# Effective hole mass and minimum direct gap of sheets that contain selenium

The table below lists the effective hole mass and minimum direct gap of 9 sheets that contain selenium, all calculated with LDA in CP2K 2026.2.

| crystal | form | hole mass (mₑ) | minimum direct gap (eV) |
|---|---|---|---|
| Zr3Se2S4 | single layer | 0.19 | 0.80 |
| Al4TeSeS2 | single layer | 0.23 | 1.39 |
| In4TeSeS2 | single layer | 0.25 | 1.33 |
| BiPTe2Se | single layer | 0.26 | 0.91 |
| InSbSe3 | single layer | 0.33 | 1.23 |
| Bi2Se3 | single layer | 0.61 | 1.24 |
| AlSe | 5 layers | 0.79 | 2.14 |
| SnSe2 | 5 layers | 0.92 | 0.83 |
| In2TeSe | 2 layers | 1.51 | 0.84 |

The minimum direct gap does not follow the effective hole mass in any evident way here. The minimum direct gap is largest for AlSe (2.14 eV) and smallest for Zr3Se2S4 (0.80 eV).